The table below lists the minimum direct gaps of 7 crystals of four elements, calculated with PBE in CP2K 2026.2. Structural relaxation was carried out separately, using r2SCAN, before the properties were calculated. Unlike the other columns, the mean atomic mass requires no calculation, as it is fixed by the formula.

<table>
<tr><th>crystal</th><th>structure</th><th>minimum direct gap (eV)</th><th>mean atomic mass (u)</th></tr>
<tr><td>BaMgSe2O7</td><td>Ama2</td><td>0.641</td><td>39.2</td></tr>
<tr><td>LaHfNO2</td><td>Pmma</td><td>1.227</td><td>72.7</td></tr>
<tr><td>Ca2ScNbO6</td><td>P4/mmm</td><td>1.441</td><td>31.4</td></tr>
<tr><td>Sr3ZrTi2O9</td><td>P4/mmm</td><td>2.070</td><td>39.6</td></tr>
<tr><td>Zn2SiGeN4</td><td>P2_1</td><td>2.841</td><td>35.9</td></tr>
<tr><td>ZrTiPb2O6</td><td>P4mm</td><td>2.855</td><td>64.9</td></tr>
<tr><td>LaScAl2O6</td><td>I-42m</td><td>2.999</td><td>33.4</td></tr>
</table>

In terms of minimum direct gap, the extremes are LaScAl2O6 (2.999 eV) and BaMgSe2O7 (0.641 eV). In this table, the mean atomic mass and the minimum direct gap show no clear relationship. A near-identical mean atomic mass, 39.2 u for BaMgSe2O7 and 39.6 u for Sr3ZrTi2O9, does not bring a similar minimum direct gap. The values are 0.641 eV and 2.070 eV.